# Calculated density of states near the Fermi level and work function of films that contain tungsten

We computed the density of states near the Fermi level and work function of 11 films that contain tungsten with LDA in SIESTA. The values are listed below. All structures were taken from an earlier relaxation with PBEsol.

```
crystal           crystal structure                    film  DOS within 0.2 eV of the Fermi level (states/eV per atom)  work function (eV)
WMoSi3Ge(010)                  Amm2                   6.9 Å                                                        0.7                4.39
HfWO4(100)                     Cmmm                  10.1 Å                                                        0.4                5.12
W4Mo(100)                      C2/m                  19.3 Å                                                        0.6                4.11
Ta2W(100)                      Fmmm                   8.1 Å                                                        1.0                3.54
NbWO4(010)                     Cmmm                   3.5 Å                                                        0.6                5.25
WP2(110)                       C2/m                   8.7 Å                                                        0.5                4.99
W2Mo5(100)                     C2/m                   9.4 Å                                                        0.9                3.93
TaNbWP3(10-10)                    –  10 Å, W at the surface                                                        0.6                4.57
Ti2Ta5W5Mo3(100)                  –  8 Å, Ti at the surface                                                        1.0                3.33
TaW(100)                          –  8 Å, Ta at the surface                                                        1.0                3.56
TaWN2(11-20)                   P3m1                   4.5 Å                                                        0.4                3.61
```

In most cases, a higher density of states near the Fermi level goes together with a smaller work function. The trend does not hold for NbWO4(010) and TaWN2(11-20). Although NbWO4(010) has the higher density of states near the Fermi level of the two (0.6 states/eV per atom against 0.4 states/eV per atom), its work function is larger than that of TaWN2(11-20) (5.25 eV against 3.61 eV).